Films with (010) faces and their calculated band gap, mean nearest-neighbour distance and ionisation energy

Listed below are the band gap, mean nearest-neighbour distance and ionisation energy of 15 films with (010) faces. The values were calculated with VASP 6.6.1 at the LDA level.

| crystal | crystal structure | film | band gap (eV) | mean nearest-neighbour distance (Å) | ionisation energy (eV) |
|---|---|---|---|---|---|
| ZrHfO4(010) | Pmmn | 3.5 Å | 3.562 | 1.97 | 6.3 |
| TiO2(010) | Pbcn | 5.4 Å | 2.748 | 1.82 | 7.7 |
| MgZn2S3(010) | Cm | 11.5 Å | 2.547 | 2.29 | 6.2 |
| HfSnS3(010) | Pnma | 3.7 Å | 1.925 | 2.40 | 6.4 |
| SnSiO4(010) | Cmmm | 9.6 Å | 1.417 | 1.84 | 7.3 |
| GaB2AsN2(010) | Cm | 7.5 Å | 1.029 | 1.67 | 5.3 |
| AlIn2SbAs2(010) | Imm2 | 4.3 Å | 0.948 | 2.54 | 4.9 |
| Ta2O5(010) | Cmmm | 13.0 Å | 0.852 | 1.92 | 5.9 |
| Ge2Sb2Se5(010) | Cm | 5.6 Å | 0.850 | 2.54 | 4.7 |
| Sb4Te3S3(010) | C2/m | 8.2 Å | 0.766 | 2.57 | 5.1 |
| ScInCu2O4(010) | C2/m | 4.8 Å | 0.735 | 1.85 | 4.6 |
| Al3Sb2As(010) | Imm2 | 12.7 Å | 0.584 | 2.52 | 5.1 |
| CdSb(010) | Pbca | 8.2 Å | 0.566 | 2.76 | 4.7 |
| AlIn2Sb2As(010) | Imm2 | 13.2 Å | 0.472 | 2.60 | 4.8 |
| CeRhAs(010) | Pnma | 4.3 Å | 0.205 | 2.44 | 4.2 |

A broad positive correlation between band gap and ionisation energy is observed, with a larger band gap mostly going together with a higher ionisation energy. One counterexample is found in Ge2Sb2Se5(010), whose band gap is larger than that of Al3Sb2As(010) (0.850 eV against 0.584 eV) while its ionisation energy is lower (4.7 eV against 5.1 eV). A mean band gap of 0.698 eV is found for the 6 crystals that contain antimony, and of 1.669 eV for the others.